The minimum direct gap and effective hole mass shown here for 7 crystals of two elements are calculated values. GPAW was used, with r2SCAN+D3(BJ) as the method. Prior to these calculations, the structures were relaxed with PBE+D3(BJ). Mean atomic masses are taken from the formulas and are not results of the calculations.

<table>
<tr><th>crystal</th><th>structure</th><th>minimum direct gap (eV)</th><th>hole mass (mₑ)</th><th>mean atomic mass (u)</th></tr>
<tr><td>SiC</td><td>P6_3/mmc</td><td>1.809</td><td>0.644</td><td>20</td></tr>
<tr><td>BrF3</td><td>Cmc2_1</td><td>2.735</td><td>2.090</td><td>34</td></tr>
<tr><td>GaS</td><td>R3m</td><td>2.136</td><td>0.424</td><td>51</td></tr>
<tr><td>BeBr2</td><td>Ibam</td><td>6.116</td><td>2.493</td><td>56</td></tr>
<tr><td>GaTe</td><td>P-6m2</td><td>0.908</td><td>0.185</td><td>99</td></tr>
<tr><td>Bi2Se3</td><td>R-3m</td><td>0.396</td><td>0.143</td><td>131</td></tr>
<tr><td>Bi2Te3</td><td>R-3m</td><td>0.456</td><td>0.065</td><td>160</td></tr>
</table>

The effective hole mass of BeBr2, 2.493 mₑ, is the largest value in the table. At the other end, 0.065 mₑ is obtained for Bi2Te3. Crystals with a larger minimum direct gap tend to have a larger effective hole mass as well. An exception is found for GaS and SiC: the minimum direct gap of GaS is larger (2.136 eV against 1.809 eV), yet its effective hole mass is smaller (0.424 mₑ against 0.644 mₑ).